## Calculated densities of states near the Fermi level of crystals of space group C2/m

We compute the densities of states near the Fermi level of 13 crystals of space group C2/m with revTPSS, using VASP, and collect the results in the table below. A preceding relaxation with r2SCAN provides the crystal structures used here. The mean atomic mass column reflects the composition only and is not a result of the calculations.

| crystal | DOS within 0.2 eV of the Fermi level (states/eV per atom) | mean atomic mass (u) |
|---|---|---|
| Ti2Cr2C3 | 0.67 | 33.7 |
| Ni3S4 | 0.60 | 43.5 |
| Al4CuRu | 0.22 | 45.4 |
| HfTi3N4 | 0.41 | 47.3 |
| Cr2Mo2C3 | 0.68 | 47.4 |
| Na6ZnSn2 | 0.10 | 49.0 |
| Na6CdSn2 | 0.14 | 54.2 |
| CaHfPd4P4 | 0.29 | 76.8 |
| NbWSi2Ge2 | 0.26 | 79.7 |
| Ta3NbC4 | 0.34 | 85.5 |
| Ta2NbW2C5 | 0.41 | 88.3 |
| Hf2Ta3C5 | 0.26 | 96.0 |
| Ni3Te4 | 0.58 | 98.1 |

- Cr2Mo2C3 has the highest density of states near the Fermi level in the table (0.68 states/eV per atom), and Na6ZnSn2 has the lowest density of states near the Fermi level (0.10 states/eV per atom).
- In this set, the density of states near the Fermi level does not follow the mean atomic mass in any evident way.
- Although the mean atomic mass of HfTi3N4 (47.3 u) is close to that of Cr2Mo2C3 (47.4 u), their density of states near the Fermi level differs clearly, at 0.41 states/eV per atom and 0.68 states/eV per atom.